Listed here are 9 films with (111) faces and their surface energy, density of states near the Fermi level and mean nearest-neighbour distance, each value calculated by GPAW 26.7.0 with PBE.

| crystal | crystal structure | film | surface energy (J/m²) | DOS within 0.2 eV of the Fermi level (states/eV per atom) | mean nearest-neighbour distance (Å) |
|---|---|---|---|---|---|
| Au(111) | fcc | 21.6 Å | 0.717 | 0.31 | 2.950 |
| PtSn2(111) | fluorite | 15.1 Å | 0.487 | 0.48 | 2.801 |
| Pt(111) | fcc | 9.2 Å | 1.451 | 1.93 | 2.798 |
| ScPt3(111) | Cu3Au type | 6.9 Å | 1.754 | 0.97 | 2.798 |
| Pd(111) | fcc | 11.2 Å | 1.397 | 2.34 | 2.782 |
| ZnPt3(111) | Cu3Au type | 4.5 Å | 1.483 | 1.15 | 2.727 |
| Fe3Pt(111) | Cu3Au type | 8.6 Å | 1.911 | 1.21 | 2.622 |
| Fe3Pd(111) | Cu3Au type | 8.6 Å | 1.838 | 1.22 | 2.594 |
| TaCo3(111) | Cu3Au type | 8.4 Å | 2.756 | 1.64 | 2.507 |

The mean nearest-neighbour distance of Au(111), 2.950 Å, is the largest in the table. That of TaCo3(111), 2.507 Å, is the smallest. Crystals with a larger mean nearest-neighbour distance mostly have a lower surface energy, with some exceptions. Compare ScPt3(111) and Pd(111). ScPt3(111) has a larger mean nearest-neighbour distance (2.798 Å vs 2.782 Å), but its surface energy is higher: 1.754 J/m² vs 1.397 J/m². Similar mean nearest-neighbour distance, different surface energy: PtSn2(111) at 2.801 Å and 0.487 J/m², Pt(111) at 2.798 Å and 1.451 J/m².